Point defects in crystals that contain oxygen: calculated maximum gap near the Fermi level and maximum atomic spin moment

This table reports calculated maximum gap near the Fermi level and maximum atomic spin moment for 13 point defects in crystals that contain oxygen. The calculations used revTPSS in VASP 6.6.1. The calculations used structures previously relaxed with r2SCAN.

```
crystal	crystal structure	defect	max. gap near the Fermi level (eV)	max. spin moment of an atom (μB)
GeO2	P4_12_12	Ge vacancy, cell of 23 atoms	1.6	0.81
Mg5ZnO6	C2/m	20% Cu	1.4	0.61
Mg2Zr3O8	P6_3mc	Zr vacancy, cell of 25 atoms	2.9	0.57
LiTaO3	R3c	8.33% N	1.7	0.52
SrHfO3	Cmcm	8.33% N	2.1	0.51
SnSiO4	P2_1	Ta-doped, cell of 24 atoms	1.8	0.36
TaAgO3	R-3c	Ta vacancy, cell of 39 atoms	1.5	0.34
Al2O3	C2/m	Pb-doped, cell of 30 atoms	2.7	0.30
ZrHfGe2O8	I-4	Sb-doped, cell of 24 atoms	2.3	0.25
SrSiO3	C2/c	In-doped, cell of 30 atoms	3.9	0.16
CaSnO3	R-3	25% Ga	3.3	0.15
MgO2	Pa-3	Li interstitial, cell of 25 atoms	2.3	0.14
CaAs2O6	P-31m	Si-doped, cell of 27 atoms	3.9	0.11
```

The data show a tendency for the maximum gap near the Fermi level to be smaller in crystals whose maximum atomic spin moment is larger. The Zr vacancy in Mg2Zr3O8 and the Ta vacancy in TaAgO3 depart from this tendency. The Zr vacancy in Mg2Zr3O8 has the larger maximum atomic spin moment (0.57 μB against 0.34 μB), yet its maximum gap near the Fermi level (2.9 eV) is larger than that of the Ta vacancy in TaAgO3 (1.5 eV). Likewise, In-doped SrSiO3 has a larger maximum atomic spin moment than the Li interstitial in MgO2 (0.16 μB and 0.14 μB, respectively), while the maximum gap near the Fermi level of In-doped SrSiO3 (3.9 eV) is larger than that of the Li interstitial in MgO2 (2.3 eV).